## Band gaps of crystals that contain aluminium

For 12 crystals that contain aluminium, the band gaps were calculated with HSE06 using VASP 6.6.1. The results are collected in the following table. The crystal structures had been relaxed with r2SCAN beforehand. The mean atomic mass in the table is not a calculated result but follows directly from the chemical formula.

<table>
<tr><th>crystal</th><th>structure</th><th>band gap (eV)</th><th>mean atomic mass (u)</th></tr>
<tr><td>Al5GaAs6</td><td>P3m1</td><td>2.04</td><td>55</td></tr>
<tr><td>Al3In5P8</td><td>C2/m</td><td>0.00</td><td>56</td></tr>
<tr><td>LiAlSe2</td><td>R3m</td><td>1.73</td><td>48</td></tr>
<tr><td>AlBAsN</td><td>P3m1</td><td>1.24</td><td>32</td></tr>
<tr><td>GaAlN2</td><td>Pmc2_1</td><td>4.39</td><td>31</td></tr>
<tr><td>Sc3Al3Ga2B4N12</td><td>P3</td><td>3.10</td><td>24</td></tr>
<tr><td>Al3GaO6</td><td>R-3</td><td>6.80</td><td>25</td></tr>
<tr><td>AlGa2Sb3</td><td>Cm</td><td>1.02</td><td>89</td></tr>
<tr><td>AlB2N3</td><td>P3m1</td><td>4.41</td><td>15</td></tr>
<tr><td>Al2TeS</td><td>P4/mmm</td><td>0.00</td><td>53</td></tr>
<tr><td>Al5GaSb3As3</td><td>P3m1</td><td>0.72</td><td>66</td></tr>
<tr><td>Al2InSbP2</td><td>Imm2</td><td>0.87</td><td>59</td></tr>
</table>

The data suggest an inverse link between band gap and mean atomic mass, in the sense that a lower mean atomic mass is mostly found together with a larger band gap. The trend does not hold for all pairs. The band gap of AlGa2Sb3 is larger than that of Al2TeS (1.02 eV against 0.00 eV), but its mean atomic mass is higher (89 u against 53 u).